For 8 films with (100) faces, the surface energy, density of states near the Fermi level, maximum atomic spin moment and work function were calculated with PBE using GPAW. The values are given below.

| crystal | crystal structure | film | surface energy (J/m²) | DOS within 0.2 eV of the Fermi level (states/eV per atom) | max. spin moment of an atom (μB) | work function (eV) |
|---|---|---|---|---|---|---|
| FeRh2Sb(100) | I4/mmm | 8.1 Å | 1.4 | 0.82 | 3.03 | 4.46 |
| CoNiPt(100) | Imm2 | 4.0 Å | 2.1 | 1.26 | 2.05 | 4.72 |
| Co3Ag(100) | I4/mmm | 7.4 Å | 1.6 | 1.12 | 1.83 | 4.54 |
| NaMnP(100) | P4/nmm | 9.4 Å | 0.9 | 0.53 | 2.77 | 3.15 |
| NbMnGe4(100) | C2/m | 8.4 Å | 0.9 | 0.68 | 2.21 | 4.45 |
| Fe2SiGe(100) | P2_1 | 9.1 Å | 1.5 | 0.91 | 1.99 | 4.40 |
| Al2CoNi(100) | I4/mmm | 8.1 Å | 1.7 | 0.59 | 0.23 | 4.83 |
| Co2NiIr(100) | P2_1/m | 10.3 Å | 2.5 | 1.27 | 1.99 | 4.69 |

Where a crystal has a higher surface energy than another, its work function is in most cases larger as well. Exceptions exist, such as Co2NiIr(100) compared with Al2CoNi(100). The surface energy of Co2NiIr(100) (2.5 J/m²) is higher than that of Al2CoNi(100) (1.7 J/m²), but its work function (4.69 eV) is smaller than 4.83 eV.